## Crystals that contain gadolinium and their calculated volume per atom, formation energy and net spin moment per atom

The table below lists the volume per atom, formation energy and net spin moment per atom of 16 crystals that contain gadolinium. All values were calculated with PBE+U in VASP 6.6.1.

```
crystal	structure	volume per atom (Å³)	formation energy (eV/atom)	net moment per atom (μB)
Gd6GaNi2	Immm	25.6	-0.29	4.97
Gd3IrRu	P6_3/m	24.6	-0.42	4.39
EuGd2Se4	I-42d	25.4	-2.16	3.00
Gd3AlO6	Cmc2_1	14.0	-3.77	2.10
Gd4Ni6IrSi6	Im-3m	15.7	-0.70	1.73
GdPt2Rh2	Fddd	19.3	-0.27	1.40
Ba3Gd2Al5Sn	P-6m2	29.5	-0.23	1.38
GdPd2Rh3	P6_322	16.4	-0.28	1.14
K2LiGdCl6	Fm-3m	28.5	-2.45	0.70
Ba2GdB16C2	P4/mmm	10.3	-0.27	0.35
Li2Gd2SiGe	Pmmn	20.5	-0.56	0.00
Gd2RhSi3	P6_3/mmc	19.6	-0.90	0.00
GdAlAu2	Pnma	20.5	-0.73	0.00
GdCuS2	P2_1/c	19.2	-1.61	0.00
GdTlO2	Pnma	18.3	-2.50	0.00
SrGd2Se4	I-42d	25.8	-2.16	0.00
```

In these data the net spin moment per atom does not follow the formation energy in any evident way. Of all crystals in the table, Ba3Gd2Al5Sn has the highest formation energy, at -0.23 eV/atom, and Gd3AlO6 the lowest, at -3.77 eV/atom.